The table lists the calculated maximum atomic spin moment and gap between filled and empty levels of 19 carbon-doped crystals that contain nitrogen, obtained with HSE06@PBE in GPAW. Before the calculations, each structure was relaxed with PBE.

```
crystal,crystal structure,defect,max. spin moment of an atom (μB),gap between filled and empty levels (eV)
Zr3Hf3N4O6,Cm,"C-doped, cell of 32 atoms",0.17,0.882
Ge2SiN4,I-42d,"C-doped, cell of 28 atoms",0.23,2.256
AlN,wurtzite,"C-doped, cell of 48 atoms",0.17,1.353
HfSi2N4,Cc,"C-doped, cell of 28 atoms",0.19,1.611
Si5Ge7N16,P1,"C-doped, cell of 28 atoms",0.24,2.319
Si5GeN8,I-4,"C-doped, cell of 28 atoms",0.23,2.274
SiGe3N4O2,P1,"C-doped, cell of 30 atoms",0.26,2.708
GeSn2N4,Pm,"C-doped, cell of 28 atoms",0.25,1.409
Ga5InN6,Cm,"C-doped, cell of 36 atoms",0.16,0.697
Al5GaN6,Cm,"C-doped, cell of 36 atoms",0.18,1.230
SiGeN2O,Cm,"C-doped, cell of 30 atoms",0.26,2.727
YAl3N4,P3m1,"C-doped, cell of 32 atoms",0.17,1.194
Si3N4,P6_3/m,"C-doped, cell of 42 atoms",0.23,2.325
Ge3N4,P6_3/m,"C-doped, cell of 28 atoms",0.25,2.055
Si2GeN4,I-42d,"C-doped, cell of 28 atoms",0.23,2.260
Si4GeSnN8,Pm,"C-doped, cell of 28 atoms",0.23,2.119
HfGe5N8,Pm,"C-doped, cell of 28 atoms",0.25,2.020
Sr2NCl,R-3m,"C-doped, cell of 28 atoms",0.20,1.384
Hf3Ge3N8,R3,"C-doped, cell of 28 atoms",0.26,2.104
```

Among these crystals, C-doped SiGeN2O has the largest gap between filled and empty levels, at 2.727 eV, and C-doped Ga5InN6 the smallest gap between filled and empty levels, at 0.697 eV. A larger maximum atomic spin moment mostly goes with a larger gap between filled and empty levels.

Compared with C-doped Si3N4, C-doped Hf3Ge3N8 has the larger maximum atomic spin moment (0.26 μB against 0.23 μB), yet its gap between filled and empty levels is smaller, at 2.104 eV against 2.325 eV. For the 11 crystals that contain germanium, the mean gap between filled and empty levels is 2.205 eV, compared with 1.335 eV for the rest.